## Density and mean nearest-neighbour distance of crystals of three elements

This page lists the density and mean nearest-neighbour distance of 8 crystals of three elements. I calculated all values with r2SCAN in VASP 6.6.1.

| crystal | density (g/cm³) | mean nearest-neighbour distance (Å) |
|---|---|---|
| SrCa3Se4 (Pm-3m) | 3.95 | 3.02 |
| VAg3O4 (I-42m) | 5.99 | 1.95 |
| Cr2FeTe4 (spinel) | 6.10 | 2.65 |
| Ta3NbSe10 (Pmm2) | 6.45 | 2.47 |
| Sn2CS (P6_3/mmc) | 6.46 | 2.55 |
| Nb12Al3In (Pmmm) | 7.69 | 2.62 |
| LaInPd2 (P6_3/mmc) | 8.75 | 2.86 |
| GaPt6Sb (P4/mmm) | 17.90 | 2.78 |

I looked for a link between mean nearest-neighbour distance and density here and did not find a clear one. The highest density in the table belongs to GaPt6Sb (17.90 g/cm³), the lowest to SrCa3Se4 (3.95 g/cm³).